The table lists mean nearest-neighbour distance, density of states near the Fermi level and shear modulus for 12 crystals of three elements. All values were calculated with PBEsol in VASP.

```
crystal   structure  mean nearest-neighbour distance (Å)  DOS within 0.2 eV of the Fermi level (states/eV per atom)  shear modulus (GPa)
CrGaCo2     Heusler                               2.4426                                                       1.01                83.81
HfAlNi2     Heusler                               2.6048                                                       0.71                52.82
NbMoN          P3m1                               2.1103                                                       0.60               105.05
In3Ni2Cu       Cmmm                               2.6027                                                       0.45                46.86
SrAlSn        P-6m2                               2.9349                                                       0.38                30.04
V3CN2          Amm2                               1.9257                                                       0.29               157.62
CuAg2Sn       I-4m2                               2.8581                                                       0.26                24.28
Zn2CdSb2      P-3m1                               2.7799                                                       0.26                18.67
Li2AuGe       F-43m                               2.6609                                                       0.25                35.81
LiAl2Pd     Heusler                               2.6187                                                       0.22                61.58
NaPbSb       P4/nmm                               3.1609                                                       0.20                 2.31
Sr2PbO3        Immm                               2.3060                                                       0.14                42.04
```

Of all entries, V3CN2 has the highest shear modulus (157.62 GPa) and NaPbSb the lowest (2.31 GPa). Crystals with a higher shear modulus mostly have a smaller mean nearest-neighbour distance. LiAl2Pd and Sr2PbO3 go against this: LiAl2Pd has the higher shear modulus of the two (61.58 GPa against 42.04 GPa), yet its mean nearest-neighbour distance is larger, 2.6187 Å against 2.3060 Å. Likewise, SrAlSn has a higher shear modulus than Zn2CdSb2, 30.04 GPa compared with 18.67 GPa, while its mean nearest-neighbour distance is larger, with 2.9349 Å for SrAlSn and 2.7799 Å for Zn2CdSb2.